The table gives surface energy and mean nearest-neighbour distance for 18 films that contain selenium, calculated with PET-OMAD-S+D3(BJ) in UPET.

| crystal | crystal structure | film | surface energy (J/m²) | mean nearest-neighbour distance (Å) |
|---|---|---|---|---|
| Zn2SeS(11-20) | P3m1 | 3.9 Å | 0.591 | 2.275 |
| MgZn2SeS2(11-20) | P3m1 | 3.9 Å | 0.623 | 2.277 |
| Zn5TeSeS3(010) | Imm2 | 3.9 Å | 0.593 | 2.296 |
| ZnBeCdSe3(11-20) | P3m1 | 7.9 Å | 0.544 | 2.318 |
| ZnCdSeS(11-20) | R3m | 4.1 Å | 0.564 | 2.331 |
| AlAgSeS(010) | Cc | 8.2 Å | 0.698 | 2.332 |
| GaCuSe2(110) | I-42d | 5.9 Å | 0.649 | 2.343 |
| ZnSe(11-20) | wurtzite | 4.0 Å | 0.561 | 2.364 |
| ZnCdSe2(010) | Cm | 6.2 Å | 0.572 | 2.443 |
| Cd5SeS4(11-20) | R3m | 4.2 Å | 0.550 | 2.455 |
| Zn4CdTe2Se3(11-20) | R3m | 8.3 Å | 0.492 | 2.465 |
| Cd2SeS(11-20) | R3m | 8.4 Å | 0.582 | 2.493 |
| ZnCd3Se4(010) | Cm | 6.3 Å | 0.549 | 2.494 |
| Hg5Te2Se2S(11-20) | R3m | 4.4 Å | 0.329 | 2.588 |
| NaNbSe2(11-20) | P6_3/mmc | 8.8 Å | 1.520 | 2.593 |
| Sc2GeTe2Se2(100) | Imm2 | 14.0 Å | 0.582 | 2.643 |
| YAgSe2(11-20) | P3m1 | 4.1 Å | 0.700 | 2.715 |
| Bi3SbTe4Se2(010) | Cm | 6.4 Å | 0.794 | 2.821 |

The surface energy is highest for NaNbSe2(11-20) and lowest for Hg5Te2Se2S(11-20). No clear link between surface energy and mean nearest-neighbour distance appears here.